For 20 point defects in crystals that contain sulfur, the table gives the outward shift of the neighbours and gap between filled and empty levels as calculated with PBE+D3(BJ). The calculations were run in the unnamed code.

```
crystal      crystal structure                                                                      defect  mean outward shift of neighbours (Å)  gap between filled and empty levels (eV)
Al6Se5S                     Cm                                  Al vacancy (site 6 of 6), cell of 35 atoms                                -0.669                                     0.000
GaS                       R-3m      Ga vacancy, +2.4% biaxial strain in the (0001) plane, cell of 51 atoms                                -0.597                                     0.000
In6Se5S                     Cm                                  Se vacancy (site 1 of 5), cell of 35 atoms                                -0.315                                     0.475
SiSnS4                   P-4m2                                  S vacancy (next to 2 Sn), cell of 23 atoms                                -0.241                                     0.000
Pt2SnS6                  P-3m1                                          S-on-Sn antisite, cell of 36 atoms                                -0.094                                     0.267
Mo2Te2SeS                 P3m1                                  Te vacancy (site 2 of 2), cell of 23 atoms                                -0.048                                     0.000
W2SeS3                    Pmm2                                   S vacancy (site 1 of 3), cell of 23 atoms                                -0.046                                     0.588
Al8Se7S                     Cm                            S-on-Se antisite (site 1 of 7), cell of 32 atoms                                -0.045                                     1.207
ZrTiSe2S2                 P3m1                           S-on-Se antisite (next to 3 Ti), cell of 24 atoms                                -0.036                                     0.019
In3TeSeS                    Cm                            S-on-Se antisite (site 2 of 2), cell of 36 atoms                                -0.034                                     0.377
WMo3Se6S2                 P3m1                                  Se vacancy (site 4 of 6), cell of 35 atoms                                -0.028                                     0.378
Hf3TiSe4S4                P3m1                            S-on-Se antisite (site 1 of 4), cell of 48 atoms                                -0.024                                     0.139
Zr2Sn2Se5S3                 Cm                            S-on-Se antisite (site 1 of 5), cell of 24 atoms                                -0.019                                     0.396
Mo4TeSe4S3                  Cm                                   S vacancy (site 3 of 3), cell of 23 atoms                                -0.007                                     0.000
PtSnSe2S2                 P3m1                          Sn-on-Se antisite (next to 3 Pt), cell of 24 atoms                                -0.003                                     0.000
WMoSeS3                   P3m1                            Se-on-S antisite (site 2 of 3), cell of 24 atoms                                 0.025                                     0.709
Mo4Te3S5                  P3m1                                   S vacancy (site 4 of 5), cell of 35 atoms                                 0.032                                     0.000
Ga2In2Se3S                P3m1  Se-on-S antisite, +1% biaxial strain in the (0001) plane, cell of 32 atoms                                 0.047                                     0.252
SnS2                 CdI2 type       S vacancy, +1.6% biaxial strain in the (0001) plane, cell of 26 atoms                                 0.067                                     0.466
Hf3Se5S                     Cm                                  Se vacancy (site 1 of 5), cell of 26 atoms                                 0.280                                     0.000
```

In this table, the gap between filled and empty levels and the outward shift of the neighbours are not related in any clear way. The Se vacancy in In6Se5S and the S vacancy in SnS2 are a useful pair here: almost the same gap between filled and empty levels (0.475 eV versus 0.466 eV), but a clearly different outward shift of the neighbours (-0.315 Å versus 0.067 Å).